For 18 crystals with the rock-salt structure, the densities of states near the Fermi level were calculated with LDA, using FLEUR. The results are given in the table below. The crystal structures had been relaxed with PBEsol before these calculations. The mean atomic masses are obtained from the formulas, not from the calculations.

| crystal | DOS within 0.2 eV of the Fermi level (states/eV per atom) | mean atomic mass (u) |
|---|---|---|
| TiC | 0.151 | 29.9 |
| TiO | 0.599 | 31.9 |
| ZrGe | 0.251 | 81.9 |
| CoSe | 1.241 | 69.0 |
| HfC | 0.147 | 95.3 |
| ZnTe | 0.514 | 96.5 |
| SiC | 0.141 | 20.0 |
| ZrC | 0.153 | 51.6 |
| VN | 0.817 | 32.5 |
| YP | 0.117 | 59.9 |
| NiH | 0.386 | 29.9 |
| LaSb | 0.148 | 130.3 |
| MnS | 0.749 | 43.5 |
| NbC | 0.362 | 52.5 |
| LuSe | 0.465 | 127.0 |
| InTe | 0.453 | 121.2 |
| YAs | 0.118 | 81.9 |
| SnC | 0.431 | 65.4 |

The density of states near the Fermi level ranges from 0.117 states/eV per atom for YP to 1.241 states/eV per atom for CoSe. There is no clear tendency linking the density of states near the Fermi level to the mean atomic mass here. For TiC 0.151 states/eV per atom, ZrC 0.153 states/eV per atom, HfC 0.147 states/eV per atom, where one element is replaced by the next one down its group, the density of states near the Fermi level does not follow a single direction.